The table lists the maximum atomic spin moment and gap between filled and empty levels of 13 point defects in crystals that contain oxygen, calculated with LDA in CP2K 2026.2. All structures used here had first been relaxed with HSE06.

```
crystal    crystal structure                                     defect  max. spin moment of an atom (μB)  gap between filled and empty levels (eV)
Al2O3                   C2/m                 As-doped, cell of 60 atoms                               0.6                                      0.31
Ti4Bi2O11               C2/m                  P-doped, cell of 34 atoms                               0.3                                      0.10
ZnGeO3                   R3c                  P-doped, cell of 40 atoms                               0.7                                      0.38
Bi2SeO2               I4/mmm                 Fe-doped, cell of 25 atoms                               3.9                                      0.17
CaMoO4                I4_1/a                  P-doped, cell of 24 atoms                               0.7                                      0.37
TiBi2O5               Cmc2_1                  P-doped, cell of 32 atoms                               0.8                                      0.32
Mg2V2O7                 C2/m  O vacancy (4-fold site), cell of 32 atoms                               0.9                                      0.08
PbTiO3                  P4mm                 Ge-doped, cell of 30 atoms                               1.1                                      0.03
Y2O3                    C2/m                 Ge-doped, cell of 45 atoms                               1.3                                      0.22
CaGe2O5                 Pbam                  P-doped, cell of 32 atoms                               0.8                                      0.23
Sc2Ge2O7                C2/m                  P-doped, cell of 33 atoms                               0.8                                      0.59
ScVO4                 I4_1/a                 In-doped, cell of 24 atoms                               0.6                                      0.41
SnO2                    Pa-3                 Mn-doped, cell of 48 atoms                               3.0                                      0.94
```

The table shows no clear relation between maximum atomic spin moment and gap between filled and empty levels. The largest maximum atomic spin moment in the table belongs to Fe-doped Bi2SeO2, the smallest maximum atomic spin moment to P-doped Ti4Bi2O11.